Calculations with LDA in Quantum ESPRESSO provide the mean nearest-neighbour distance, surface energy, ionisation energy and electron affinity of the 11 films that contain nitrogen shown in the table below.

```
crystal          crystal structure    film  mean nearest-neighbour distance (Å)  surface energy (J/m²)  ionisation energy (eV)  electron affinity (eV)
B2PN(11-20)                    R3m   7.2 Å                                1.620                    0.9                   5.187                   5.100
KNO3(010)                     Pnma   5.3 Å                                1.536                    0.3                   6.253                   2.881
Ga3AlN4(010)                    Cm   7.9 Å                                1.855                    2.2                   5.998                   3.939
Si2GeN4(010)                P2_1/m   5.9 Å                                1.679                    2.8                   6.431                   4.764
Sc3AlInN5(110)                I4mm   4.4 Å                                2.068                    1.3                   4.042                   3.269
Sc2AlIn3N6(010)               C2/m   9.5 Å                                2.090                    2.1                   4.332                   3.674
GaInAsN(11-20)                 R3m   3.7 Å                                2.023                    0.7                   5.625                   3.894
GaInN2(11-20)                 P3m1   5.0 Å                                1.919                    1.7                   5.559                   4.959
Si3N4(0001)                 P6_3/m   5.8 Å                                1.652                    3.0                   6.412                   4.080
Sc3AlIn2N6(100)               C2/m  14.1 Å                                2.109                    2.1                   4.217                   4.104
P3N5(100)                     Imm2   5.2 Å                                1.568                    2.4                   6.948                   5.224
```

In general, the ionisation energy decreases as the mean nearest-neighbour distance increases, although the correspondence is not strict. Ga3AlN4(010) departs from this tendency. Its mean nearest-neighbour distance is larger than that of B2PN(11-20) (1.855 Å against 1.620 Å), yet its ionisation energy is higher (5.998 eV against 5.187 eV). Separating out the 3 crystals that contain scandium gives a mean ionisation energy of 4.197 eV for this group and 6.052 eV for the others. Within this set, the highest ionisation energy belongs to P3N5(100) (6.948 eV), while the lowest ionisation energy is found for Sc3AlInN5(110) (4.042 eV).